Calculated minimum direct gaps of crystals that contain indium

This table summarises the minimum direct gaps of 9 crystals that contain indium. The values are not measured but were calculated with HSEsol in VASP 6.6.1. The crystal structures had been relaxed beforehand with PBE+D3(BJ). Of the quantities listed, only the mean atomic mass is independent of the calculations, since it is fixed by the formula.

| crystal | minimum direct gap (eV) | mean atomic mass (u) |
|---|---|---|
| GaInS2 (P-3m1) | 1.8 | 62.17 |
| In2S3 (R-3m) | 1.7 | 65.16 |
| AlGa2InSe4 (P3m1) | 1.6 | 74.64 |
| AlInSe3 (Cm) | 2.0 | 75.74 |
| GaInSe2 (P-6m2) | 1.1 | 85.62 |
| GaInSe2 (R3m) | 1.0 | 85.62 |
| In4TeSe2S (P3m1) | 0.8 | 97.11 |
| InSbTeSe2 (R3m) | 1.2 | 104.42 |
| GaInTe2 (P6_3mc) | 0.7 | 109.94 |

Crystals with a larger minimum direct gap tend, on the whole, to have a lower mean atomic mass. AlInSe3 departs from this tendency. Its minimum direct gap is larger than that of In2S3 (2.0 eV against 1.7 eV), yet its mean atomic mass is higher (75.74 u against 65.16 u).

The mean minimum direct gap is 0.9 eV among the 3 crystals that contain tellurium and 1.5 eV among those that do not. Of the crystals listed, AlInSe3 has the largest minimum direct gap, at 2.0 eV, and GaInTe2 the smallest minimum direct gap, at 0.7 eV.